The calculations cover 11 crystals that contain indium. They were run with MACE-MPA-0+D3(BJ) in MACE. The table collects the resulting volume per atom and density.

```
crystal,structure,volume per atom (Å³),density (g/cm³)
In5Sb2As3,I-4m2,31.0,5.576
Al2GaIn9Te3Se9,P31m,30.3,5.133
In3BiTe5Se,Cm,30.2,6.994
In5SbAs4,I-4m2,29.9,5.528
In4TeSeS2,P3m1,29.8,5.080
Al5InSb6,P31m,29.8,4.556
In3AsP2,P6_3mc,26.8,4.977
AlIn3As2P2,Amm2,25.6,4.731
Li2GaInSe4,Pm,24.2,4.408
Al2GaInP4,Pmm2,21.5,3.491
Al3InB2As4P2,C2,19.7,4.067
```

The range of the density runs from 3.491 g/cm³ for Al2GaInP4 to 6.994 g/cm³ for In3BiTe5Se. A larger volume per atom usually means a higher density in this table. The link is a tendency, not an exact one. An exception appears with Al5InSb6 and In3AsP2. Of the two, Al5InSb6 has the larger volume per atom: 29.8 Å³ versus 26.8 Å³. Its density, however, is lower: 4.556 g/cm³ versus 4.977 g/cm³. One rule links the quantities. Density equals mean atomic mass over volume per atom. In u and Å³, a factor of 1.6605 converts the result to g/cm³.

Keep one limit in mind. Such calculations cannot show that every crystal here can be made. Some have only been described on paper.